Below are calculated values for 6 point defects in crystals that contain selenium. The table gives the maximum gap near the Fermi level and maximum atomic spin moment, computed with r2SCAN+rVV10 in VASP 6.6.1.

```
crystal   crystal structure                      defect  max. gap near the Fermi level (eV)  max. spin moment of an atom (μB)
InSe                  P-6m2                    6.25% Fe                               0.508                              3.31
Ge4Se3S                  Pm  Al-doped, cell of 32 atoms                               0.473                              0.18
Al2Se3                   Cc                    16.7% Sb                               0.427                              0.32
ZrSe2             CdI2 type  Ru-doped, cell of 27 atoms                               0.418                              1.25
GeSe                   Pnma                    6.25% Nb                               0.353                              1.86
GeBi4Se7              P-3m1  Sn-doped, cell of 36 atoms                               0.208                              0.19
```

No clear link between the maximum atomic spin moment and the maximum gap near the Fermi level appears in these results. The mean maximum gap near the Fermi level is 0.345 eV for the 3 crystals that contain germanium, and 0.451 eV for the others. The largest maximum gap near the Fermi level belongs to InSe with 6.25% Fe, at 0.508 eV. The smallest belongs to Sn-doped GeBi4Se7, at 0.208 eV.